Crystals of space group C2/m that contain sulfur: band gap and effective electron mass

For 10 crystals of space group C2/m that contain sulfur, the band gap and effective electron mass shown below come from calculations with PBE, run in VASP. Unlike the other columns, the mean atomic mass needs no calculation, since the formula alone fixes it.

```
crystal	band gap (eV)	electron mass (mₑ)	mean atomic mass (u)
Li2CS3	0.677	0.872	20.3
AlInS3	0.897	0.140	47.6
GaInS3	0.600	0.121	56.1
Ca4CSI2	0.885	0.535	57.3
Ba2YCu5S6	0.907	0.572	62.4
Mg3Zn2Hg3S8	1.487	0.241	66.4
ZnCd5S6	0.563	0.369	68.3
HfPt2SnS8	0.593	0.386	78.7
ZnTl2SiS4	0.768	0.408	78.8
Na2AgBi3S6	0.887	0.245	81.1
```

Mg3Zn2Hg3S8 tops the list for band gap with 1.487 eV, while ZnCd5S6 comes last with 0.563 eV. Knowing the mean atomic mass of a crystal here says little about its band gap.